For 7 crystals of the WC type, I computed the volume per atom and lattice parameter c with VASP at the BEEF-vdW level, and the results are collected in the following table. The mean atomic mass follows directly from the formula and does not depend on the calculations.

\begin{tabular}{lrrr}
\hline
crystal & mean atomic mass (u) & volume per atom (Å³) & c (Å) \\
\hline
ZrSe & 85.1 & 20.4 & 3.662 \\
TiSe & 63.4 & 17.4 & 3.409 \\
NbC & 52.5 & 11.6 & 2.879 \\
HfSe & 128.7 & 19.6 & 3.660 \\
CoNi & 58.8 & 11.0 & 4.075 \\
VSe & 65.0 & 15.8 & 3.277 \\
MoC & 54.0 & 10.4 & 2.830 \\
\hline
\end{tabular}

- A higher mean atomic mass usually goes together with a larger volume per atom in this table.
- Compared with ZrSe, HfSe has a higher mean atomic mass, 128.7 u against 85.1 u. Its volume per atom, however, is smaller: 19.6 Å³ for HfSe and 20.4 Å³ for ZrSe.
- The volume per atom is largest for ZrSe and smallest for MoC, with values of 20.4 Å³ and 10.4 Å³.
- Averaged over the 4 crystals that contain selenium, the volume per atom is 18.3 Å³. For the rest of the table, the mean is 11.0 Å³.